Below are 12 point defects in crystals that contain silicon with their distance to the site's neighbours, maximum gap near the Fermi level and change in volume per atom. All values were calculated with PBEsol using GPAW.

| crystal | crystal structure | defect | mean distance to neighbours (Å) | max. gap near the Fermi level (eV) | change in volume (%) |
|---|---|---|---|---|---|
| SiO2 | I4_1/amd | B-doped, cell of 30 atoms | 1.8128 | 5.683 | -0.82 |
| Y2Si2O7 | C2/m | 16.7% Al | 1.7610 | 4.736 | 1.61 |
| SiGeO4 | P2_1 | N-doped, cell of 24 atoms | 1.7841 | 2.471 | 0.35 |
| Si3N4 | I-43d | Se-doped, cell of 28 atoms | 2.2456 | 2.086 | 5.90 |
| SiC | Amm2 | Li-doped, +3% biaxial strain in the (001) plane, cell of 32 atoms | 2.4215 | 0.613 | 1.39 |
| TiSiC2 | P3m1 | N-doped, cell of 48 atoms | 1.9532 | 0.412 | -0.39 |
| Si3Ge | Cmcm | 4.17% P | 2.3740 | 0.365 | -0.59 |
| SiGe2 | C2/m | 8.33% Al | 2.4431 | 0.347 | 0.67 |
| Si2Ge3 | R3m | Sn-doped, cell of 30 atoms | 2.5533 | 0.339 | 1.56 |
| Si5Ge | Pmma | B-doped, cell of 48 atoms | 2.0935 | 0.312 | -1.85 |
| SiGe | wurtzite | 5.56% Ga | 2.4306 | 0.254 | 0.34 |
| Si5Ge6Sn | Pmm2 | Al-doped, cell of 24 atoms | 2.4587 | 0.214 | 0.90 |

The distance to the site's neighbours of Sn-doped Si2Ge3 is the largest in the table, at 2.5533 Å, and that of Y2Si2O7 with 16.7% Al the smallest, at 1.7610 Å. Where the distance to the site's neighbours is larger, the maximum gap near the Fermi level is mostly smaller. For Li-doped SiC and B-doped Si5Ge the order is different: Li-doped SiC has the larger distance to the site's neighbours (2.4215 Å versus 2.0935 Å), while its maximum gap near the Fermi level (0.613 eV) is larger than that of B-doped Si5Ge (0.312 eV).